### Point defects in crystals that contain nickel: calculated density of states near the Fermi level, change in volume per atom and distance to the site's neighbours

The table below lists the density of states near the Fermi level, change in volume per atom and distance to the site's neighbours of 7 point defects in crystals that contain nickel, calculated with r2SCAN in the unnamed plane-wave code.

| crystal | crystal structure | defect | DOS within 0.4 eV of the Fermi level (states/eV per atom) | change in volume (%) | mean distance to neighbours (Å) |
|---|---|---|---|---|---|
| NiSi2 | fluorite | Ta-doped, cell of 24 atoms | 0.338 | 4.71 | 2.5167 |
| FeCo4Ni4 | I4/mmm | Pt-doped, cell of 27 atoms | 0.935 | 2.11 | 2.5348 |
| MnNi4Pd2Pt | P4mm | Ag-doped, cell of 32 atoms | 0.867 | 0.24 | 2.6800 |
| NiPdGe | P4/nmm | 12.5% Fe | 0.340 | 0.09 | 2.6006 |
| Ni4W | I4/m | 16.7% Mo | 0.976 | -0.05 | 2.5261 |
| Al2NiPt | I4/mmm | Pd-doped, cell of 32 atoms | 0.392 | -0.18 | 2.7610 |
| ThNi2B2C | I4/mmm | Co-doped, cell of 30 atoms | 0.495 | -0.20 | 2.0664 |

The values in the table reveal no clear connection between density of states near the Fermi level and change in volume per atom. The density of states near the Fermi level ranges from 0.338 states/eV per atom for Ta-doped NiSi2 to 0.976 states/eV per atom for Ni4W with 16.7% Mo.